Point defects in crystals that contain oxygen compared by distance to the site's neighbours, change in volume per atom and maximum gap near the Fermi level

For this exercise we calculated the distance to the site's neighbours, change in volume per atom and maximum gap near the Fermi level of 9 point defects in crystals that contain oxygen with PBE, using VASP 6.6.1, and collected the results in the table.

| crystal | crystal structure | defect | mean distance to neighbours (Å) | change in volume (%) | max. gap near the Fermi level (eV) |
|---|---|---|---|---|---|
| BaTiO3 | Amm2 | 16.7% Cl, +0.5% biaxial strain in the (001) plane | 2.429 | 6.515 | 1.84 |
| MgO | R-3m | P-doped, −2.4% biaxial strain in the (111) plane, cell of 32 atoms | 2.300 | 3.798 | 3.00 |
| MgCdO2 | P3m1 | Sb-doped, cell of 36 atoms | 2.154 | 2.432 | 0.94 |
| Mg4SiSnO8 | F-43m | 6.25% P | 2.134 | 5.890 | 0.83 |
| Ti3MnO8 | P6_3mc | Sn-doped, cell of 24 atoms | 2.086 | 2.567 | 1.70 |
| Ta3NbO10 | Cm | 5% N | 2.018 | 0.551 | 0.96 |
| BaSn2PbO6 | I-42m | Ta-doped, cell of 30 atoms | 2.015 | 1.566 | 1.49 |
| ZrSiO4 | I-4m2 | Ta-doped, −3.6% biaxial strain in the (001) plane, cell of 30 atoms | 1.946 | −0.539 | 3.01 |
| MgAs2H4O8 | P-1 | P-doped, cell of 30 atoms | 1.553 | −2.134 | 3.57 |

The change in volume per atom ranges from −2.134 % for P-doped MgAs2H4O8 to 6.515 % for BaTiO3 with 16.7% Cl. Crystals with a larger distance to the site's neighbours mostly have a larger change in volume per atom as well, although this is a tendency rather than a strict rule. The tendency does not hold for P-doped MgO and Mg4SiSnO8 with 6.25% P. The distance to the site's neighbours of P-doped MgO is larger, 2.300 Å against 2.134 Å, but its change in volume per atom, 3.798 %, is smaller than that of Mg4SiSnO8 with 6.25% P, 5.890 %.